### Computed volume per atom and elastic constant C13 for crystals that contain tin

For 9 crystals that contain tin, I calculated the volume per atom and elastic constant C13 with PET-MAD-S 1.6 as implemented in UPET. The results are collected in the following table.

```
crystal	volume per atom (Å³)	C13 (GPa)
HgSnPb2Te4 (P4/mmm)	33.0	18.12
Si3SnSe8 (P-4)	27.6	25.53
Si4Ge7Sn3 (R3m)	24.5	33.40
Si5Sn3 (R3m)	25.4	33.78
Be2SiSnAs4 (I-4)	20.6	47.08
Th2Sn (I4/mcm)	30.5	50.70
Si4Ge2SnC (P3m1)	19.7	51.82
Pd4SiSn3 (R3)	17.9	73.60
Ba3HfSn2O9 (P-3m1)	14.3	91.33
```

The smallest volume per atom in this set is that of Ba3HfSn2O9 (14.3 Å³), and the largest is that of HgSnPb2Te4 (33.0 Å³). Crystals with a higher elastic constant C13 tend to have a smaller volume per atom, although the trend is not without exceptions. For Th2Sn and Si4Ge7Sn3, the trend is reversed: Th2Sn has the higher elastic constant C13 of the two (50.70 GPa and 33.40 GPa), but the volume per atom of Th2Sn (30.5 Å³) is larger than that of Si4Ge7Sn3 (24.5 Å³).